The table below gives transverse speed of sound and formation energy for 17 crystals that contain zinc, calculated with PET-OMAD-S using UPET. The mean atomic mass in the table is not a result of the calculations. It follows directly from the formula.

| crystal | transverse speed of sound (km/s) | mean atomic mass (u) | formation energy (eV/atom) |
|---|---|---|---|
| ZnSiN2 (R3m) | 4.358 | 30 | -0.631 |
| Zn2P3C2N (Cc) | 2.217 | 33 | 0.428 |
| ZnBeS2 (P3m1) | 3.643 | 35 | -0.921 |
| Mg3Zn2HgSe2S4 (Cm) | 1.704 | 58 | -0.949 |
| Zn3TeS2 (Cmc2_1) | 2.472 | 65 | -0.655 |
| ZnSn2S3 (P-3m1) | 2.123 | 66 | -0.468 |
| ZnCd6S7 (Cm) | 1.969 | 69 | -0.654 |
| Zn2CdTeS2 (P3m1) | 2.113 | 72 | -0.571 |
| Zn8Te4SeS3 (I-4m2) | 2.290 | 76 | -0.545 |
| MgZnCd8Se10 (Pm) | 1.675 | 89 | -0.633 |
| Zn4Te3Se (P-4m2) | 2.047 | 90 | -0.457 |
| MgZnAg6 (P4/mmm) | 2.011 | 92 | -0.105 |
| Zn2SiSnSb4 (I-4) | 2.153 | 96 | 0.017 |
| Zn3CdTe3Se (R3m) | 1.907 | 96 | -0.436 |
| MgZnCdTe3 (P6_3mc) | 1.696 | 97 | -0.518 |
| ZnCuAgSnTe4 (Ama2) | 1.538 | 108 | -0.131 |
| ZnPb3Se2S2 (I4/mmm) | 1.708 | 114 | -0.443 |

The transverse speed of sound and the mean atomic mass mostly move in opposite directions: a higher transverse speed of sound usually comes with a lower mean atomic mass. Compare Zn2SiSnSb4 with Mg3Zn2HgSe2S4. Although Zn2SiSnSb4 has the higher transverse speed of sound (2.153 km/s, against 1.704 km/s), its mean atomic mass of 96 u is higher than the 58 u of Mg3Zn2HgSe2S4. Of the crystals listed, ZnSiN2 has the highest transverse speed of sound (4.358 km/s) and ZnCuAgSnTe4 the lowest (1.538 km/s). Mg3Zn2HgSe2S4 and MgZnCdTe3 have nearly the same transverse speed of sound (1.704 km/s and 1.696 km/s) but clearly different mean atomic masses: 58 u and 97 u.